Below you will find 14 sheets that contain sulfur. Their electron affinity and effective electron mass were computed with r2SCAN in VASP.

| crystal | electron affinity (eV) | electron mass (mₑ) |
|---|---|---|
| BiSbTe2S | 4.366 | 0.120 |
| Ge2Bi2S5 | 4.999 | 0.166 |
| In2SeS | 4.315 | 0.227 |
| GaIn3Se3S | 4.554 | 0.228 |
| HfSn3Se6S2 | 5.845 | 0.304 |
| HfSn3S8 | 5.772 | 0.342 |
| TiSn3S8 | 5.968 | 0.452 |
| ZrS2 | 5.228 | 0.534 |
| ZrS3 | 4.766 | 0.554 |
| ZrSn2Se5S | 5.602 | 0.561 |
| HfTeS | 4.811 | 0.700 |
| Al2In2SeS3 | 3.888 | 0.788 |
| ZrHfSn2S8 | 5.284 | 0.800 |
| ReMoS4 | 4.431 | 1.259 |

Knowing the electron affinity of one of these crystals tells you little about its effective electron mass. ReMoS4 comes out on top in effective electron mass, at 1.259 mₑ, while BiSbTe2S sits at the bottom with 0.120 mₑ. BiSbTe2S and ReMoS4 almost match in electron affinity, at 4.366 eV and 4.431 eV, but differ clearly in effective electron mass, at 0.120 mₑ and 1.259 mₑ.